Calculated density of states near the Fermi level and Fermi velocity for crystals of space group P4/mmm

For this comparison I took 16 crystals of space group P4/mmm and calculated their density of states near the Fermi level and Fermi velocity with PBEsol, using Elk 10.4.9. All structures were first relaxed with r2SCAN, and the calculations start from those. I include the mean atomic mass for reference. It depends only on the formula.

```
crystal  DOS within 0.2 eV of the Fermi level (states/eV per atom)  mean Fermi velocity (×10⁵ m/s)  mean atomic mass (u)
CdSnS2                                                       0.190                             6.6                 73.81
In2Ir                                                        0.293                             7.9                140.62
ZrHfN2                                                       0.313                            10.0                 74.43
HfGeN2                                                       0.368                             7.2                 69.78
HfTiN2                                                       0.400                             7.5                 63.59
NbMoC2                                                       0.466                             6.8                 53.22
Rh2WMo                                                       0.488                             7.0                121.40
MoSiN2                                                       0.573                             5.8                 38.01
TiMoN2                                                       0.602                             5.4                 42.96
Nb2CuRu                                                      0.827                             3.0                 87.61
Co2RuMo                                                      0.855                             3.2                 78.72
TaNbRu2                                                      0.891                             3.9                119.00
Nb2AgRu                                                      0.957                             3.8                 98.69
Ru2WMo                                                       1.029                             5.2                120.48
TaCo2Ru                                                      1.040                             3.2                 99.97
TiCo2Ir                                                      1.132                             2.9                 89.49
```

I see a general tendency for the Fermi velocity to be lower when the density of states near the Fermi level is higher. It is a tendency, not a law. HfTiN2 and CdSnS2 break the pattern. With 0.400 states/eV per atom, HfTiN2 has the higher density of states near the Fermi level (against 0.190 states/eV per atom for CdSnS2), while its Fermi velocity of 7.5 ×10⁵ m/s is higher than the 6.6 ×10⁵ m/s of CdSnS2. I found another exception in Ru2WMo and Nb2CuRu. Although Ru2WMo has the higher density of states near the Fermi level of the two, 1.029 states/eV per atom versus 0.827 states/eV per atom, its Fermi velocity is higher: 5.2 ×10⁵ m/s against 3.0 ×10⁵ m/s for Nb2CuRu. If I sort the table by Fermi velocity, ZrHfN2 comes out on top at 10.0 ×10⁵ m/s and TiCo2Ir at the bottom at 2.9 ×10⁵ m/s. Splitting the table in two, I get a mean Fermi velocity of 8.2 ×10⁵ m/s for the 3 crystals that contain hafnium and of 5.0 ×10⁵ m/s for the rest.